**Crystals of space group R-3m that contain nitrogen: volume per atom and density**

For 7 crystals of space group R-3m that contain nitrogen, the volume per atom and density were calculated with PET-OMAD-S in UPET 0.3.1. The results are listed in the table below. The mean atomic mass follows from the formula of each crystal and therefore does not depend on the calculations.

```json
[
  {"crystal": "AlBN2", "volume per atom (Å³)": 6.8, "mean atomic mass (u)": 16, "density (g/cm³)": 4.04},
  {"crystal": "Ti3Nb2N5", "volume per atom (Å³)": 9.8, "mean atomic mass (u)": 40, "density (g/cm³)": 6.79},
  {"crystal": "Hf3Nb2N5", "volume per atom (Å³)": 11.0, "mean atomic mass (u)": 79, "density (g/cm³)": 11.95},
  {"crystal": "GaInN2", "volume per atom (Å³)": 11.0, "mean atomic mass (u)": 53, "density (g/cm³)": 8.02},
  {"crystal": "Zr3Nb2N5", "volume per atom (Å³)": 11.2, "mean atomic mass (u)": 53, "density (g/cm³)": 7.82},
  {"crystal": "Sr2IN", "volume per atom (Å³)": 26.0, "mean atomic mass (u)": 79, "density (g/cm³)": 5.04},
  {"crystal": "Ba2N", "volume per atom (Å³)": 34.4, "mean atomic mass (u)": 96, "density (g/cm³)": 4.64}
]
```

No crystal in the table exceeds the volume per atom of Ba2N, which is 34.4 Å³, and none falls below that of AlBN2, which is 6.8 Å³. With some exceptions, the crystals with higher mean atomic masses are also those with larger volumes per atom. Hf3Nb2N5 and Zr3Nb2N5 run against this tendency. Although the mean atomic mass of Hf3Nb2N5 is higher, 79 u as against 53 u, its volume per atom (11.0 Å³) is smaller than that of Zr3Nb2N5 (11.2 Å³). Replacing one element by the element below it in the same group does not shift the volume per atom in a fixed direction: Ti3Nb2N5 9.8 Å³, Zr3Nb2N5 11.2 Å³, Hf3Nb2N5 11.0 Å³. The 3 crystals that contain niobium have a mean volume per atom of 10.7 Å³. For the others the mean is 19.6 Å³.